## Computed gap between filled and empty levels, outward shift of the neighbours and maximum shift of a host atom of tellurium vacancies

The gap between filled and empty levels, outward shift of the neighbours and maximum shift of a host atom shown in the table for 10 tellurium vacancies are not measured but computed, using rVV10 as implemented in the unnamed code.

```json
[
  {"crystal": "GeBi2Sb2Te7", "crystal structure": "P3m1", "defect": "Te vacancy (site 7 of 7), cell of 47 atoms", "gap between filled and empty levels (eV)": 0.316, "mean outward shift of neighbours (Å)": -0.23, "max. shift of a host atom (Å)": 0.73},
  {"crystal": "GeBi3SbTe7", "crystal structure": "P3m1", "defect": "Te vacancy (site 7 of 7), cell of 35 atoms", "gap between filled and empty levels (eV)": 0.401, "mean outward shift of neighbours (Å)": -0.21, "max. shift of a host atom (Å)": 0.22},
  {"crystal": "GeBi4Te7", "crystal structure": "P-3m1", "defect": "Te vacancy (site 2 of 4), cell of 35 atoms", "gap between filled and empty levels (eV)": 0.215, "mean outward shift of neighbours (Å)": -0.14, "max. shift of a host atom (Å)": 0.14},
  {"crystal": "WTeSe", "crystal structure": "Cm", "defect": "Te vacancy (site 2 of 4), cell of 23 atoms", "gap between filled and empty levels (eV)": 0.260, "mean outward shift of neighbours (Å)": -0.13, "max. shift of a host atom (Å)": 0.15},
  {"crystal": "Mo2Te3S", "crystal structure": "P3m1", "defect": "Te vacancy (site 2 of 3), cell of 23 atoms", "gap between filled and empty levels (eV)": 0.142, "mean outward shift of neighbours (Å)": -0.10, "max. shift of a host atom (Å)": 0.13},
  {"crystal": "Mo2Te2SeS", "crystal structure": "Cm", "defect": "Te vacancy (site 1 of 4), cell of 23 atoms", "gap between filled and empty levels (eV)": 0.071, "mean outward shift of neighbours (Å)": -0.08, "max. shift of a host atom (Å)": 0.11},
  {"crystal": "GeBiSb3Te7", "crystal structure": "P3m1", "defect": "Te vacancy (site 5 of 7), cell of 35 atoms", "gap between filled and empty levels (eV)": 0.301, "mean outward shift of neighbours (Å)": -0.06, "max. shift of a host atom (Å)": 0.66},
  {"crystal": "Mo2Te3Se", "crystal structure": "P3m1", "defect": "Te vacancy (site 3 of 3), cell of 23 atoms", "gap between filled and empty levels (eV)": 0.000, "mean outward shift of neighbours (Å)": -0.05, "max. shift of a host atom (Å)": 0.06},
  {"crystal": "WMo3Te4Se4", "crystal structure": "P3m1", "defect": "Te vacancy (site 3 of 4), cell of 35 atoms", "gap between filled and empty levels (eV)": 0.089, "mean outward shift of neighbours (Å)": 0.13, "max. shift of a host atom (Å)": 0.24},
  {"crystal": "WMo3Te7Se", "crystal structure": "P3m1", "defect": "Te vacancy (site 1 of 7), cell of 35 atoms", "gap between filled and empty levels (eV)": 0.232, "mean outward shift of neighbours (Å)": 0.48, "max. shift of a host atom (Å)": 1.80}
]
```

If we order the crystals by maximum shift of a host atom, we see that those with a larger maximum shift of a host atom mostly also have a larger gap between filled and empty levels, though not in every case. Compare the Te vacancy in WMo3Te7Se with the Te vacancy in GeBi3SbTe7: the Te vacancy in WMo3Te7Se has the larger maximum shift of a host atom, 1.80 Å against 0.22 Å, while its gap between filled and empty levels of 0.232 eV is smaller than the 0.401 eV of the Te vacancy in GeBi3SbTe7. The same reversal appears when the Te vacancy in WMo3Te4Se4 is compared with the Te vacancy in GeBi4Te7. The maximum shift of a host atom of the Te vacancy in WMo3Te4Se4, 0.24 Å, is larger than that of the Te vacancy in GeBi4Te7, 0.14 Å, whereas the gap between filled and empty levels of the Te vacancy in WMo3Te4Se4 is smaller, at 0.089 eV against 0.215 eV.